# A table of crystals that contain aluminium with their density and elastic constant C13

The table below listed the density and elastic constant C13 of 9 crystals that contain aluminium, all calculated with PET-OMat-S in UPET 0.3.1.

```
crystal	density (g/cm³)	C13 (GPa)
Al3Ga3SbN5 (P3m1)	4.88	27.4
Al4GeC2 (R3m)	3.35	58.3
Ti2AlAs3 (P-6m2)	5.31	82.2
AlPt4 (I4/m)	17.48	192.4
CaAlSbS (R3m)	2.96	25.0
AlGa2BN4 (R3m)	4.83	88.2
YAlN2 (P3m1)	4.15	103.8
Al3Co2Ir (P4/mmm)	8.76	128.7
AlNiCuW (P4mm)	10.64	156.1
```

Of all entries, AlPt4 had the highest density (17.48 g/cm³) and CaAlSbS the lowest density (2.96 g/cm³). As a rule, though not without exceptions, the crystals with the higher density were also those with the higher elastic constant C13. Comparing Al3Ga3SbN5 with YAlN2 gave a counterexample. The density of Al3Ga3SbN5, 4.88 g/cm³, was higher than that of YAlN2, 4.15 g/cm³, whereas its elastic constant C13, 27.4 GPa, was lower than the 103.8 GPa found for YAlN2.